# Computed values of mean nearest-neighbour distance and minimum direct gap for crystals that contain gallium

The table lists the mean nearest-neighbour distance and minimum direct gap of 8 crystals that contain gallium, calculated with PBE in CP2K.

| crystal | structure | mean nearest-neighbour distance (Å) | minimum direct gap (eV) |
|---|---|---|---|
| Ga3SbP2 | I-4m2 | 2.46 | 0.3 |
| AlGaIn2AsP3 | Pmm2 | 2.46 | 0.8 |
| Ga2InP3 | Imm2 | 2.42 | 0.9 |
| AlGa3AsP3 | R3m | 2.40 | 1.1 |
| YGaN2 | P-4m2 | 2.10 | 1.7 |
| Sc2GaInN4 | R-3m | 2.24 | 2.3 |
| Al3Ga3WO12 | R3 | 1.90 | 3.1 |
| Sr2TaGaO6 | I4/m | 2.13 | 4.2 |

On the whole, a larger mean nearest-neighbour distance goes with a smaller minimum direct gap. Sc2GaInN4 and YGaN2 go against this tendency: Sc2GaInN4 has the larger mean nearest-neighbour distance of the two (2.24 Å against 2.10 Å), yet its minimum direct gap, 2.3 eV, is larger than that of YGaN2, 1.7 eV.